## Density of states near the Fermi level and mean nearest-neighbour distance across crystals that contain niobium

VASP 6.6.1 calculations with PBE give the density of states near the Fermi level and mean nearest-neighbour distance of the 11 crystals that contain niobium listed here.

```
crystal	DOS within 0.2 eV of the Fermi level (states/eV per atom)	mean nearest-neighbour distance (Å)
TaNbCo4 (F-43m)	1.5	2.51
Zr2NbO6 (P-3m1)	0.7	2.18
Ta3Nb3Si4 (Amm2)	0.6	2.55
NbMoSiC (P-6m2)	0.5	2.29
TaNb3C2N2 (R-3m)	0.4	2.22
Ta4Nb2N3 (C2/m)	0.4	2.16
Na2TaNbP4 (C2/m)	0.3	2.63
Ta2NbC3 (Immm)	0.3	2.23
NbSn2BiO6 (P4/mmm)	0.2	2.24
HfTaNb2N4 (P-6m2)	0.2	2.22
Ba2NbAsO6 (P4/mmm)	0.1	2.20
```

The density of states near the Fermi level is highest for TaNbCo4, at 1.5 states/eV per atom, and lowest for Ba2NbAsO6, at 0.1 states/eV per atom. Here the density of states near the Fermi level does not follow the mean nearest-neighbour distance in any evident way.